Computed minimum direct gap and mean nearest-neighbour distance, films that contain selenium

This table collects minimum direct gap and mean nearest-neighbour distance for 7 films that contain selenium, all obtained from PBEsol calculations in the unnamed plane-wave code.

```
crystal,crystal structure,film,minimum direct gap (eV),mean nearest-neighbour distance (Å)
Zn5Se2S3(100),C2,4.3 Å,2.18,2.24
Mg2CdSe3(010),Cc,19.0 Å,2.00,2.56
Ba2HfSe4(100),I4/mmm,5.1 Å,1.65,2.73
ZnSnTeSe(11-20),R3m,10.2 Å,1.06,2.55
Ge3Se2O4(101),–,"7 Å, Se at the surface",0.85,1.98
GeSe2(110),Pa-3,4.8 Å,0.84,2.41
Cd2SeS(100),P4/nmm,4.0 Å,0.80,2.53
```

For these crystals, the minimum direct gap is not a useful indicator of the mean nearest-neighbour distance.